For 7 point defects in crystals that contain nitrogen, we calculated gap between filled and empty levels, defect formation energy, maximum shift of a host atom and maximum atomic spin moment with r2SCAN, using VASP. The results are given in the following table.

<table>
<tr><th>crystal</th><th>crystal structure</th><th>defect</th><th>gap between filled and empty levels (eV)</th><th>defect formation energy (eV)</th><th>max. shift of a host atom (Å)</th><th>max. spin moment of an atom (μB)</th></tr>
<tr><td>Ga5In3N8</td><td>P3m1</td><td>Ga vacancy (site 1 of 5), cell of 47 atoms</td><td>0.07</td><td>6.893</td><td>0.4</td><td>0.5</td></tr>
<tr><td>SiGe2Sn3N8</td><td>Imm2</td><td>Sn vacancy (4-fold site), cell of 27 atoms</td><td>0.06</td><td>7.814</td><td>0.6</td><td>0.4</td></tr>
<tr><td>AlGaB4N6</td><td>Pm</td><td>N vacancy (site 3 of 6), cell of 23 atoms</td><td>0.29</td><td>2.767</td><td>0.2</td><td>0.3</td></tr>
<tr><td>ScAlN2</td><td>R3m</td><td>Sc vacancy, cell of 27 atoms</td><td>0.94</td><td>9.314</td><td>0.2</td><td>0.6</td></tr>
<tr><td>Ti5SiN8</td><td>I-4</td><td>N interstitial, cell of 29 atoms</td><td>0.41</td><td>1.925</td><td>0.8</td><td>0.2</td></tr>
<tr><td>Sc3AlIn2N6</td><td>P4mm</td><td>In vacancy (site 2 of 2), cell of 47 atoms</td><td>0.00</td><td>4.825</td><td>0.1</td><td>0.3</td></tr>
<tr><td>Si3Ge3N8</td><td>P-6</td><td>N-on-Ge antisite, cell of 28 atoms</td><td>0.79</td><td>7.768</td><td>0.3</td><td>0.4</td></tr>
</table>

There is a general tendency for the maximum atomic spin moment to be larger in crystals whose defect formation energy is higher. Against this trend, the Sn vacancy in SiGe2Sn3N8 has a higher defect formation energy than the Ga vacancy in Ga5In3N8 (7.814 eV versus 6.893 eV), and still the maximum atomic spin moment of the Sn vacancy in SiGe2Sn3N8 is smaller: 0.4 μB against 0.5 μB. The maximum atomic spin moment ranges from 0.2 μB for the N interstitial in Ti5SiN8 to 0.6 μB for the Sc vacancy in ScAlN2. Each defect is taken as neutral, and its energy is computed for atoms exchanged with the pure elements.